Here are 17 point defects in crystals that contain copper with their change in volume per atom and distance to the site's neighbours. Every value comes from an LDA calculation in GPAW.

| crystal | crystal structure | defect | change in volume (%) | mean distance to neighbours (Å) |
|---|---|---|---|---|
| Ga2Cu | P4/mmm | Fe-doped, cell of 24 atoms | −1.03 | 2.573 |
| NiCu | P4/mmm | 25% Pt | 6.95 | 2.509 |
| Mg4CdCuO6 | P2/m | 16.7% N | 0.48 | 2.132 |
| Ga4CuRu | Pmmm | Pt-doped, cell of 24 atoms | 0.06 | 2.589 |
| AlInCu2O4 | P2/m | 25% As | 24.38 | 2.404 |
| Al2Cu | I4/mcm | 25% Nb | 7.61 | 2.658 |
| AlCuSe2 | I-42d | Si-doped, cell of 32 atoms | 0.48 | 2.441 |
| CuS2 | Pa-3 | Br-doped, cell of 24 atoms | 1.89 | 2.328 |
| CuAsN2 | I-42d | Sn-doped, cell of 32 atoms | 2.05 | 2.023 |
| Cu2GePbS4 | I-4 | 25% Pt, −1.2% biaxial strain in the (001) plane | −2.35 | 2.429 |
| NaCu4S4 | P-3m1 | 25% Cl | 8.15 | 2.568 |
| Cu2TeSe | P3m1 | 16.7% Cl | 1.86 | 2.589 |
| Cu | fcc | 6.25% Be | −1.46 | 2.456 |
| GaCuTeSe | I2_12_12_1 | Sb-doped, cell of 32 atoms | 1.09 | 2.516 |
| CuBS2 | I-42d | 25% Zn | 1.15 | 2.271 |
| Cu3Pd2 | P4/mmm | 16.7% Au | 4.79 | 2.768 |
| GaCuSe2 | I-42d | Zn-doped, cell of 32 atoms | −0.47 | 2.400 |

Plot change in volume per atom against distance to the site's neighbours for this set and you get a scatter without an obvious trend.